## C-axis phonon-limited electron mobility at 300 K, c-axis phonon-limited hole mobility at 300 K, electronic permittivity and static permittivity in crystals of space group P3m1

Quantum ESPRESSO 7.5 calculations with PBEsol provided the c-axis phonon-limited electron mobility at 300 K, c-axis phonon-limited hole mobility at 300 K, electronic permittivity and static permittivity of the 18 crystals of space group P3m1 in the table. For the mobility, the bands were fitted to HSE06 in VASP, and the electron–phonon couplings come from a GGA in Quantum ESPRESSO.

```
crystal,c-axis phonon-limited electron mobility at 300 K (cm²/(V s)),c-axis phonon-limited hole mobility at 300 K (cm²/(V s)),electronic relative permittivity,static relative permittivity
Al2GaN3,482.16,2.4,5.00,9
SiC,1006.36,2.5,7.17,11
AlGaInN3,1361.67,3.0,7.71,37
MgZnSeS,293.18,5.8,5.56,8
MgCdS2,224.11,7.0,5.07,8
MgBeSe2,401.33,14.0,5.56,8
AlGa2N3,1328.00,15.1,5.44,10
MgZnSe2,412.47,18.9,6.03,9
Al3AsP2,488.97,22.7,8.73,11
ZnBeS2,70.05,36.6,5.70,8
AlInP2,159.11,76.9,9.40,12
Al2AsP,102.00,87.2,8.99,11
ZnBeTeSe,816.83,91.5,7.43,9
GaAlP2,426.89,115.4,9.46,12
YScInN3,161.30,142.1,9.37,46
ScAlGaN3,215.23,231.5,7.99,38
YScGaN3,304.80,316.9,9.78,50
B3SbAs2,816.68,951.2,10.51,11
```

- In general, the electronic permittivity is higher where the c-axis phonon-limited hole mobility at 300 K is higher.
- Contrary to this tendency, the electronic permittivity of AlGa2N3 (5.44) is lower than that of SiC (7.17), even though the c-axis phonon-limited hole mobility at 300 K of AlGa2N3 (15.1 cm²/(V s)) is higher than that of SiC (2.5 cm²/(V s)).
- Among the crystals, the 3 that contain arsenic average 353.7 cm²/(V s) in c-axis phonon-limited hole mobility at 300 K, against 72.0 cm²/(V s) for the remainder.
- The highest and lowest values of the c-axis phonon-limited hole mobility at 300 K are those of B3SbAs2 (951.2 cm²/(V s)) and Al2GaN3 (2.4 cm²/(V s)).

Some of the crystals considered exist only on paper, and calculations of this type do not show whether all of them can be produced.